# Longitudinal speed of sound and Young's modulus for a set of crystals of space group P4/mmm that contain phosphorus

Below you will find 11 crystals of space group P4/mmm that contain phosphorus, together with their longitudinal speed of sound and Young's modulus. These numbers were calculated using UPET and PET-OMAD-S. Bear in mind that the mean atomic mass needs no calculation of this kind, since it comes straight from the formula.

```
crystal  longitudinal speed of sound (km/s)  Young's modulus (GPa)  mean atomic mass (u)
In2Pt8P                                4.08                    164                   166
AlPt5P                                 4.49                    210                   148
Y2PS                                   5.90                    133                    60
Al2AsP                                 5.99                     94                    40
Ca2YPC                                 6.50                    130                    42
Y2AsP                                  5.30                    123                    71
La2PS                                  4.50                     70                    85
CaMg2PN                                7.90                    155                    27
Sc2AsP                                 6.18                    137                    49
LaScP2                                 5.21                     88                    61
InPt5P                                 4.19                    168                   160
```

In most cases, a crystal whose longitudinal speed of sound is higher has a lower mean atomic mass. Not every pair follows this. The mean atomic mass of Ca2YPC (42 u) is higher than that of Al2AsP (40 u), even though Ca2YPC has a higher longitudinal speed of sound, 6.50 km/s against 5.99 km/s.

Although AlPt5P and La2PS are almost level in longitudinal speed of sound (4.49 km/s against 4.50 km/s), the mean atomic mass of AlPt5P is 148 u and that of La2PS is 85 u. Averaged over the 3 crystals that contain platinum, the longitudinal speed of sound is 4.25 km/s, compared with 5.94 km/s for the remaining crystals.